Longitudinal speed of sound, volume per atom and band gap of crystals of two elements

For 6 crystals of two elements I calculated the longitudinal speed of sound, volume per atom and band gap with RPBE in the unnamed code. The results are in the table that follows. Unlike the calculated columns, the mean atomic mass needs nothing beyond the formula.

| crystal | structure | longitudinal speed of sound (km/s) | mean atomic mass (u) | volume per atom (Å³) | band gap (eV) |
|---|---|---|---|---|---|
| ZrO2 | Pca2_1 | 6.64 | 41.1 | 11.897 | 3.900 |
| BAs | zinc blende | 7.58 | 42.9 | 14.184 | 1.262 |
| ZrO2 | I4_1/amd | 6.88 | 41.1 | 14.846 | 3.889 |
| SiGe | zinc blende | 6.20 | 50.4 | 22.443 | 0.695 |
| AlAs | zinc blende | 5.74 | 51.0 | 24.034 | 1.623 |
| InAs | zinc blende | 3.84 | 94.9 | 30.596 | 0.000 |

Of all entries, BAs shows the highest longitudinal speed of sound (7.58 km/s), while InAs shows the lowest longitudinal speed of sound (3.84 km/s). I see a tendency for the volume per atom to run against the longitudinal speed of sound: where the longitudinal speed of sound is higher, the volume per atom is mostly smaller. I find that BAs and ZrO2 (Pca2_1) break the tendency. BAs has the higher longitudinal speed of sound (7.58 km/s to 6.64 km/s), while its volume per atom, 14.184 Å³, is larger than that of ZrO2 (Pca2_1), 11.897 Å³.

RPBE usually gives volumes slightly larger than measured, and so densities slightly too low.